For 9 crystals of space group P4mm that contain tellurium, the table gives the formation energy and lattice parameter a as PBEsol calculations in VASP yield them.

| crystal | formation energy (eV/atom) | a (Å) |
|---|---|---|
| BeSn2Pb2Te5 | −0.007 | 4.3024 |
| Cu3TeSe | −0.091 | 3.9209 |
| GeSnTeS | −0.246 | 4.1191 |
| ScNbGe2Te2 | −0.649 | 3.7976 |
| LaYSb2Te2 | −1.219 | 4.2892 |
| TiPbTeO2 | −1.678 | 3.8676 |
| LaScCu2Te2O2 | −1.789 | 3.9489 |
| LaLuCu2Te2O2 | −1.850 | 4.0095 |
| LaYCu2Te2O2 | −1.904 | 4.0396 |

Across the table, the lattice parameter a and the formation energy appear unrelated.